### Computed maximum atomic spin moment and gap between filled and empty levels across point defects in crystals that contain magnesium

Each of the 13 point defects in crystals that contain magnesium in the table was calculated with SCAN in VASP 6.6.1, and the rows give the resulting maximum atomic spin moment and gap between filled and empty levels. Structural relaxation was not part of these runs. It had been done before, with PBE.

| crystal | crystal structure | defect | max. spin moment of an atom (μB) | gap between filled and empty levels (eV) |
|---|---|---|---|---|
| MgF2 | P4_2/mnm | H interstitial, cell of 25 atoms | 0.373 | 3.23 |
| Mg2GeO4 | P-3m1 | P-doped, cell of 28 atoms | 0.320 | 0.81 |
| Mg4NbAlO8 | I-4 | H interstitial, cell of 29 atoms | 0.681 | 0.46 |
| Mg2GeSnO6 | R3 | Bi-doped, cell of 40 atoms | 0.177 | 0.34 |
| Mg4SiSnO8 | P2/m | Mg vacancy (5-fold site), cell of 27 atoms | 0.461 | 0.17 |
| Mg3TeSeS | P3m1 | Mg vacancy (next to 1 Se and 3 Te), cell of 53 atoms | 0.306 | 0.10 |
| Mg4Te3Se | Cm | Cu interstitial, cell of 33 atoms | 0.156 | 0.02 |
| Mg2Zn3O5 | Cm | Fe-doped, cell of 30 atoms | 3.590 | 0.00 |
| MgO | zinc blende | Li-doped, cell of 32 atoms | 0.163 | 0.00 |
| MgZnO2 | Cm | Mg vacancy, −2% biaxial strain in the (10-10) plane, cell of 31 atoms | 0.297 | 0.00 |
| MgSiN2 | P3m1 | C-doped, cell of 36 atoms | 0.365 | 0.00 |
| MgTe | wurtzite | Mg vacancy, cell of 35 atoms | 0.233 | 0.00 |
| SrMg2N2 | P-3m1 | C-doped, cell of 30 atoms | 0.325 | 0.00 |

For this set of crystals, knowing the maximum atomic spin moment says little about the gap between filled and empty levels.